# Point defects in crystals that contain indium: distance to the site's neighbours and change in volume per atom

This entry covers 10 point defects in crystals that contain indium. Their distance to the site's neighbours and change in volume per atom were calculated with r2SCAN, using VASP.

| crystal | crystal structure | defect | mean distance to neighbours (Å) | change in volume (%) |
|---|---|---|---|---|
| InN | zinc blende | 3.7% Zr | 2.0889 | 0.28 |
| GaInN2 | P3m1 | O-doped, cell of 36 atoms | 2.1575 | 0.91 |
| InBP2 | P3m1 | Zn-doped, cell of 36 atoms | 2.3067 | −2.48 |
| Ga2InP3 | P3m1 | Si-doped, cell of 24 atoms | 2.3125 | 0.02 |
| YInN2 | Cmmm | 6.25% C | 2.4058 | 0.78 |
| Ga3In2Sb5 | Imm2 | 10% Ge | 2.4831 | −2.51 |
| AlIn2SbAs2 | P3m1 | Si-doped, cell of 24 atoms | 2.5853 | 0.25 |
| AlIn3As2P2 | Pmm2 | 8.33% Hg | 2.5888 | −0.14 |
| In7Pt3 | Im-3m | 3.57% Ga | 2.8412 | −0.88 |
| In3SbAsP | Pm | Te-doped, cell of 24 atoms | 2.9081 | 3.29 |

The change in volume per atom and the distance to the site's neighbours show no clear relation in this table. The 3 crystals that contain nitrogen have a mean distance to the site's neighbours of 2.2174 Å. The others have a mean of 2.5751 Å. The distance to the site's neighbours ranges from 2.0889 Å for InN with 3.7% Zr to 2.9081 Å for Te-doped In3SbAsP.